### Calculated electronic permittivity and minimum direct gap for crystals that contain nitrogen

Below are 11 crystals that contain nitrogen. Their electronic permittivity and minimum direct gap come from PBE calculations carried out in Quantum ESPRESSO. A relaxation with LDA preceded these calculations and fixed the structures.

| crystal | electronic relative permittivity | minimum direct gap (eV) |
|---|---|---|
| Zr2SN2 (P6_3/mmc) | 9.6 | 1.6 |
| YScGaN3 (P3m1) | 9.5 | 1.8 |
| YScAlN3 (P3m1) | 9.4 | 1.4 |
| YScInN3 (P3m1) | 9.1 | 2.0 |
| ScInN2 (P3m1) | 6.7 | 1.6 |
| ScAlN2 (P-6m2) | 6.1 | 2.0 |
| Al3InN4 (Pm-3m) | 5.9 | 3.5 |
| GaN (wurtzite) | 5.6 | 2.1 |
| Li3N (P6_3/mmc) | 5.3 | 2.2 |
| BN (wurtzite) | 4.6 | 8.4 |
| AlN (wurtzite) | 4.5 | 4.3 |

A higher electronic permittivity tends to go with a smaller minimum direct gap in this table. Zr2SN2 and YScAlN3 go against this tendency: Zr2SN2 has the higher electronic permittivity (9.6 against 9.4), yet its minimum direct gap, 1.6 eV, is larger than that of YScAlN3, 1.4 eV.

Replacing one element by the next one down its group lowers the minimum direct gap each time: BN 8.4 eV, AlN 4.3 eV, GaN 2.1 eV. The minimum direct gap ranges from 1.4 eV for YScAlN3 to 8.4 eV for BN.